Take 9 crystals of space group Cc. Their formation energy and mean nearest-neighbour distance, as listed below, were obtained from PET-OMat-S calculations in UPET 0.3.1.

| crystal | formation energy (eV/atom) | mean nearest-neighbour distance (Å) |
|---|---|---|
| NiPtSi2 | -0.562 | 2.352 |
| GaAgSeS | -0.482 | 2.412 |
| AlGa2Sb3 | -0.142 | 2.691 |
| Al3Sb2As | -0.245 | 2.561 |
| ZnSnAsP | -0.194 | 2.462 |
| InAgSeS | -0.436 | 2.554 |
| Al3As2P | -0.528 | 2.419 |
| Ga3As2P | -0.358 | 2.423 |
| AlAgSeS | -0.695 | 2.384 |

AlGa2Sb3 has the highest formation energy here, -0.142 eV/atom. AlAgSeS has the lowest, -0.695 eV/atom. The formation energy and the mean nearest-neighbour distance tend to move together. A higher formation energy usually comes with a larger mean nearest-neighbour distance. There can be exceptions.

Not every pair follows this. For NiPtSi2, the formation energy is -0.562 eV/atom, above the -0.695 eV/atom of AlAgSeS. But the mean nearest-neighbour distance of NiPtSi2 is 2.352 Å, which is smaller than the 2.384 Å of AlAgSeS. Now follow one group down the periodic table: AlAgSeS -0.695 eV/atom, GaAgSeS -0.482 eV/atom, InAgSeS -0.436 eV/atom. Only one element changes. The formation energy rises at each step. 3 of the crystals contain sulfur. Their average formation energy comes to -0.538 eV/atom. The other crystals average -0.338 eV/atom.